## Computed maximum gap near the Fermi level and defect formation energy across point defects in crystals that contain zinc

The table lists the maximum gap near the Fermi level and defect formation energy of 11 point defects in crystals that contain zinc, calculated with r2SCAN in the unnamed code.

| crystal | crystal structure | defect | max. gap near the Fermi level (eV) | defect formation energy (eV) |
|---|---|---|---|---|
| ZnCu2GeS4 | I-42m | Ge vacancy, cell of 31 atoms | 0.7 | 3.5 |
| MgZnCd2TeS3 | Pm | Cd-on-Zn antisite, cell of 32 atoms | 1.6 | 0.4 |
| Zn5CdTeSe5 | Cm | Te-on-Zn antisite (site 2 of 5), cell of 36 atoms | 0.7 | 3.6 |
| Zn3TeSeS | P3m1 | S interstitial, cell of 37 atoms | 0.8 | 1.4 |
| Zn2SiGeAs4 | I-4 | Si-on-Ge antisite, cell of 40 atoms | 1.1 | -0.2 |
| CaZnBiF | P4/nmm | H interstitial, cell of 33 atoms | 0.5 | 0.8 |
| MgZnCdTe3 | P3m1 | Zn-on-Cd antisite, cell of 24 atoms | 1.6 | 0.0 |
| MgZnW2O8 | P2 | W vacancy (site 2 of 2), cell of 23 atoms | 1.6 | 18.0 |
| ZnAl2Se4 | I-4 | Al vacancy (site 1 of 2), cell of 34 atoms | 0.9 | 4.4 |
| ZnSnP2 | P-4m2 | P-on-Zn antisite, cell of 32 atoms | 0.5 | 3.8 |
| Zn2BiSbO6 | R-3 | Zn-on-Sb antisite, cell of 40 atoms | 2.0 | 4.0 |

The highest defect formation energy in the table belongs to the W vacancy in MgZnW2O8 (18.0 eV), the lowest to the Si-on-Ge antisite in Zn2SiGeAs4 (-0.2 eV). Across the table, knowing the defect formation energy of a crystal says little about its maximum gap near the Fermi level. Neutral defects are assumed throughout, and atoms are exchanged with the pure elements in computing their energies.